# Table of band gap and ionisation energy for films with (11-20) faces

The table below lists the band gap and ionisation energy of 8 films with (11-20) faces, all calculated with PBE in GPAW. All structures were taken from an earlier relaxation with PBEsol.

```
crystal,crystal structure,film,band gap (eV),ionisation energy (eV)
ScAlO3(11-20),R3c,5.1 Å,3.626,6.52
KTlBr2(11-20),P-3m1,9.0 Å,3.172,5.43
GaAlN2(11-20),P3m1,6.3 Å,2.311,5.85
Hg2TeS(11-20),P3m1,4.4 Å,1.744,5.21
ScCuS2(11-20),P3m1,7.4 Å,1.406,4.99
GeSe(11-20),R3m,7.8 Å,0.751,4.71
Hg2TeSe(11-20),R3m,6.7 Å,0.733,5.05
GaInSbAs(11-20),R3m,6.5 Å,0.238,4.64
```

Crystals with a higher ionisation energy mostly show a larger band gap too, although not every pair need follow this. The trend does not hold for GaAlN2(11-20) and KTlBr2(11-20). Although the ionisation energy of GaAlN2(11-20) is higher (5.85 eV versus 5.43 eV), its band gap (2.311 eV) is smaller than that of KTlBr2(11-20) (3.172 eV). Of all the entries, ScAlO3(11-20) reaches the largest band gap (3.626 eV), while GaInSbAs(11-20) has the smallest band gap (0.238 eV).